# Crystals of space group P-1 that contain oxygen compared by band gap, density, lattice parameter b and lattice parameter a

For 10 crystals of space group P-1 that contain oxygen, we calculated band gap, density, lattice parameter b and lattice parameter a with PBE, using SIESTA 5.4.2. The results are given in the following table. The densities here are likely slightly too low, because PBE usually gives volumes slightly larger than measured. The results here do not indicate whether every crystal listed can be made. Several may exist only on paper.

| crystal | band gap (eV) | density (g/cm³) | b (Å) | a (Å) |
|---|---|---|---|---|
| Na2NiH4Se2O10 | 1.3 | 3.354 | 5.96 | 5.593 |
| SrCaMg2O8 | 2.8 | 3.490 | 5.24 | 5.148 |
| Zn2AsHO5 | 2.3 | 4.472 | 5.85 | 5.648 |
| MgGe2O5 | 2.0 | 4.827 | 5.60 | 5.195 |
| ZrSiGeSnO8 | 1.7 | 5.563 | 5.46 | 4.688 |
| SiGe2SnO8 | 0.9 | 5.701 | 5.39 | 4.561 |
| La4Sc3InO12 | 4.0 | 5.988 | 5.88 | 5.731 |
| Y2TaNbO8 | 2.3 | 5.999 | 5.82 | 5.000 |
| TaNb2WO8 | 0.0 | 7.946 | 5.72 | 4.978 |
| Ta2NbWO8 | 0.0 | 8.983 | 5.70 | 4.984 |

The lattice parameter a ranges from 4.561 Å for SiGe2SnO8 to 5.731 Å for La4Sc3InO12. When the crystals are compared pairwise, the one with the larger lattice parameter b mostly has the larger lattice parameter a too. An exception is found in TaNb2WO8 and SrCaMg2O8. The lattice parameter b is 5.72 Å for TaNb2WO8 and 5.24 Å for SrCaMg2O8, so TaNb2WO8 has the larger lattice parameter b, while its lattice parameter a, 4.978 Å, is smaller than that of SrCaMg2O8, 5.148 Å. The 3 crystals that contain germanium have a mean lattice parameter a of 4.815 Å, the others one of 5.297 Å.